This page collects calculated band gap, density and volume per atom for 8 crystals of space group C2/m. The calculations used PBEsol as implemented in the unnamed code.

```
crystal,band gap (eV),density (g/cm³),volume per atom (Å³)
Al2O3,4.5,3.59,9.425
La2ScInO6,4.2,6.56,13.507
Lu2ScAlO6,3.8,7.83,10.982
ScAlIn2O6,1.6,6.00,10.997
In2O3,0.9,6.99,13.193
Ta6Nb,0.0,15.85,17.643
Ni3Sn4,0.0,8.84,17.465
Pd3Sn4,0.0,9.34,20.178
```

There is a general tendency for the band gap to be smaller in crystals where the density is higher. Compare La2ScInO6 and ScAlIn2O6: the density of La2ScInO6 is higher (6.56 g/cm³ against 6.00 g/cm³), while its band gap of 4.2 eV is larger than the 1.6 eV of ScAlIn2O6. Among the 5 crystals that contain oxygen, the band gap averages 3.0 eV. The other crystals average 0.0 eV.

Band gaps calculated with PBEsol are usually smaller than measured ones.